## Point defects in crystals that contain nitrogen: calculated maximum gap near the Fermi level, change in volume per atom and distance to the site's neighbours

Here we present maximum gap near the Fermi level, change in volume per atom and distance to the site's neighbours for 14 point defects in crystals that contain nitrogen, all calculated with r2SCAN in VASP.

```
crystal    crystal structure                      defect  max. gap near the Fermi level (eV)  change in volume (%)  mean distance to neighbours (Å)
Si3Sn3N8                  C2  Al-doped, cell of 28 atoms                                 1.7                  1.13                           1.9283
AlN              zinc blende   C-doped, cell of 54 atoms                                 3.0                  0.71                           1.9457
Al5BN6                    R3  Ge-doped, cell of 48 atoms                                 2.9                  3.38                           2.0356
Mg2InSbN4             Pmn2_1  Ge-doped, cell of 32 atoms                                 1.5                 -1.49                           1.8774
GaAlN2                  P3m1                     12.5% C                                 1.0                  1.26                           2.0030
Y2Sc5N7                 R-3m                     14.3% O                                 0.5                 -0.68                           2.3693
MgSiN2                Pna2_1   B-doped, cell of 32 atoms                                 4.4                 -1.91                           1.6116
Sc4InN5                 R-3m   O-doped, cell of 30 atoms                                 0.9                 -0.17                           2.3345
GaInN2                 I-42d  Pb-doped, cell of 32 atoms                                 0.4                  3.19                           2.2142
Sc2InN3               I4/mmm  Ca-doped, cell of 30 atoms                                 1.2                  1.65                           2.3968
Sc5GaN6                P-3m1  Hf-doped, cell of 48 atoms                                 0.6                 -0.09                           2.2118
Al5GaN6                   Cm                     16.7% O                                 2.9                  2.70                           1.9980
Sn3N4                  Fd-3m  Ce-doped, cell of 28 atoms                                 0.7                  2.52                           2.3197
NaSnN                 P6_3mc  Sb-doped, cell of 24 atoms                                 1.3                  0.17                           2.1539
```

Here the change in volume per atom and the distance to the site's neighbours appear largely unrelated.